# Calculated formation energy, volume per atom, elastic constant C33 and elastic constant C12 of crystals that contain antimony

Calculations with PET-MAD-S 1.6 in UPET yield the formation energy, volume per atom, elastic constant C33 and elastic constant C12 of 6 crystals that contain antimony, which the table collects.

| crystal | structure | formation energy (eV/atom) | volume per atom (Å³) | C33 (GPa) | C12 (GPa) |
|---|---|---|---|---|---|
| MgCuSb | P6_3/mmc | -0.145 | 20.5 | 65.0 | 92 |
| Ga2SbAs | R3m | -0.311 | 25.8 | 118.1 | 32 |
| LaAlGaSb3 | P3m1 | -0.344 | 34.5 | 92.9 | 19 |
| In2CuSbS2 | I-4m2 | -0.425 | 25.3 | 65.2 | 34 |
| Al4SbAs3 | P3m1 | -0.488 | 24.5 | 138.1 | 43 |
| LaYSb2 | P4/mmm | -1.426 | 32.6 | 132.7 | 54 |

In most cases, where the elastic constant C12 is higher, the volume per atom is smaller. Compare LaYSb2 and In2CuSbS2: the first has the higher elastic constant C12, 54 GPa against 34 GPa, but its volume per atom is larger, 32.6 Å³ against 25.3 Å³. The highest elastic constant C12 in the table belongs to MgCuSb, the lowest elastic constant C12 to LaAlGaSb3.